We calculated the band gaps of 14 crystals of two elements with RPBE, using VASP 6.6.1. The results are listed below. The crystal structures were relaxed with r2SCAN before these calculations. No calculation is needed for the mean atomic mass, since the formula determines it.

| crystal | band gap (eV) | mean atomic mass (u) |
|---|---|---|
| GeO2 (P3_221) | 3.666 | 34.9 |
| GeO2 (fluorite) | 0.000 | 34.9 |
| AlN (zinc blende) | 3.362 | 20.5 |
| InN (wurtzite) | 0.000 | 64.4 |
| Ag3W4 (Fmm2) | 0.000 | 151.3 |
| AlN (wurtzite) | 4.288 | 20.5 |
| GaN (wurtzite) | 2.000 | 41.9 |
| BN (wurtzite) | 5.262 | 12.4 |
| SiGe (wurtzite) | 0.520 | 50.4 |
| GeO2 (Pccn) | 3.449 | 34.9 |
| TiRu (CsCl type) | 0.000 | 74.5 |
| GeO2 (P6_222) | 3.435 | 34.9 |
| Au3Pt (Cu3Au type) | 0.000 | 196.5 |
| BaO2 (Pnma) | 3.679 | 56.4 |

In the series BN 5.262 eV, AlN (wurtzite) 4.288 eV, GaN 2.000 eV, InN 0.000 eV, one element moves down its group and the band gap falls at each step. Crystals with a larger band gap mostly have a lower mean atomic mass. BaO2 and GeO2 (fluorite) go against this tendency. BaO2 has the larger band gap (3.679 eV against 0.000 eV), yet its mean atomic mass is higher: 56.4 u against 34.9 u.